Table of effective electron mass, band gap, formation energy and mean nearest-neighbour distance for crystals of three elements

The table below covers 9 crystals of three elements. For each one it gives the effective electron mass, band gap, formation energy and mean nearest-neighbour distance as I computed them with PBE+D3 in SIESTA.

| crystal | structure | electron mass (mₑ) | band gap (eV) | formation energy (eV/atom) | mean nearest-neighbour distance (Å) |
|---|---|---|---|---|---|
| ZnCd3P8 | C222 | 0.3 | 0.667 | -0.15 | 2.343 |
| AlAgTe2 | I-42d | 0.1 | 1.318 | -0.30 | 2.679 |
| LiAuO | I4/mmm | 0.6 | 0.948 | -0.98 | 1.979 |
| CdSnO2 | P4mm | 0.4 | 0.751 | -1.12 | 2.241 |
| Mg2HgS3 | P6_3mc | 0.2 | 1.402 | -1.23 | 2.468 |
| SiCO4 | C222_1 | 0.8 | 6.500 | -1.84 | 1.440 |
| Si3SnO8 | P2 | 0.3 | 3.235 | -2.33 | 1.798 |
| Rb4Cl3F | Pm-3m | 0.5 | 4.426 | -2.40 | 3.255 |
| Ba5CdO6 | Pmmm | 0.4 | 1.416 | -2.53 | 2.648 |

ZnCd3P8 has the highest formation energy in the table at -0.15 eV/atom, and Ba5CdO6 has the lowest formation energy at -2.53 eV/atom. Crystals with a higher formation energy mostly have a smaller band gap, though not in every case. It doesn't hold for every pair. For SiCO4 I get a formation energy of -1.84 eV/atom and a band gap of 6.500 eV, for Ba5CdO6 a formation energy of -2.53 eV/atom and a band gap of 1.416 eV, so SiCO4 has the higher formation energy but its band gap is larger.